The following table holds results for 7 point defects in crystals that contain phosphorus, namely their density of states near the Fermi level and defect formation energy. These were computed with LDA in Quantum ESPRESSO.

| crystal | crystal structure | defect | DOS within 0.4 eV of the Fermi level (states/eV per atom) | defect formation energy (eV) |
|---|---|---|---|---|
| BaCuP | P6_3/mmc | Cu vacancy, cell of 23 atoms | 0.31 | 0.88 |
| Ga3SbAsP | P3m1 | Li interstitial, cell of 25 atoms | 0.15 | 0.02 |
| Hf3Si3P8 | Imm2 | P interstitial, cell of 29 atoms | 0.37 | 0.75 |
| Al2Ga2PN3 | Pmm2 | N vacancy (site 2 of 3), cell of 31 atoms | 0.11 | 4.14 |
| ZnSiAsP | R3m | Zn vacancy, cell of 27 atoms | 0.19 | 2.30 |
| In2Pt10AsP | Pmmm | As-on-In antisite, cell of 28 atoms | 0.31 | 1.97 |
| Al5BP2N4 | P3m1 | B interstitial, cell of 37 atoms | 0.10 | 0.72 |

At 4.14 eV, the defect formation energy of the N vacancy in Al2Ga2PN3 is the highest in this set, while the Li interstitial in Ga3SbAsP has the lowest defect formation energy, 0.02 eV. In this table, the defect formation energy and the density of states near the Fermi level show no clear relation to each other.

All defects considered here are neutral. Their energies refer to atoms exchanged with the pure elements.